For 11 films that contain tin, the electron affinity, band gap and ionisation energy were obtained from LDA calculations carried out with CP2K, and the results are collected in the following table. All calculations start from geometries that had been relaxed with PBE.

| crystal | crystal structure | film | electron affinity (eV) | band gap (eV) | ionisation energy (eV) |
|---|---|---|---|---|---|
| Cs2SnI6(111) | Fm-3m | 13.9 Å | 5.659 | 0.260 | 5.9 |
| MgSnN2(11-20) | P-6m2 | 3.7 Å | 4.864 | 0.285 | 5.1 |
| Cs2SnCl6(111) | Fm-3m | 6.2 Å | 4.290 | 2.683 | 7.0 |
| CdSnTe3(11-20) | R3m | 4.4 Å | 4.226 | 1.022 | 5.2 |
| Sn4PbSe5(100) | I4/mmm | 8.6 Å | 4.098 | 0.765 | 4.9 |
| SnPb4Se5(11-20) | R-3m | 4.4 Å | 3.713 | 1.261 | 5.0 |
| SiGe2Sn(11-20) | R3m | 6.3 Å, H-capped | 3.420 | 1.187 | 4.6 |
| Si2Ge3Sn(11-20) | P3m1 | 8.2 Å, H-capped | 3.378 | 1.025 | 4.4 |
| Si3GeSn2(11-20) | P3m1 | 6.3 Å, H-capped | 3.343 | 1.371 | 4.7 |
| SiSn(11-20) | P3m1 | 4.3 Å, H-capped | 3.249 | 1.853 | 5.1 |
| Ge2Sn(11-20) | P-3m1 | 4.3 Å, H-capped | 3.243 | 1.584 | 4.8 |

As a rule, those crystals whose electron affinity is larger also have an ionisation energy that is higher. Not every crystal fits. SiGe2Sn(11-20) has a larger electron affinity than SiSn(11-20) (3.420 eV against 3.249 eV), but a lower ionisation energy (4.6 eV against 5.1 eV).

The same irregularity appears in the comparison of Si2Ge3Sn(11-20) with Ge2Sn(11-20), where Si2Ge3Sn(11-20) combines the larger electron affinity (3.378 eV, against 3.243 eV) with an ionisation energy that is lower (4.4 eV, against 4.8 eV). Splitting the table into the 4 crystals that contain germanium and the remainder gives mean electron affinities of 3.346 eV and 4.300 eV, respectively. At the upper end of the range of electron affinities stands Cs2SnI6(111) with 5.659 eV, and at the lower end Ge2Sn(11-20) with 3.243 eV.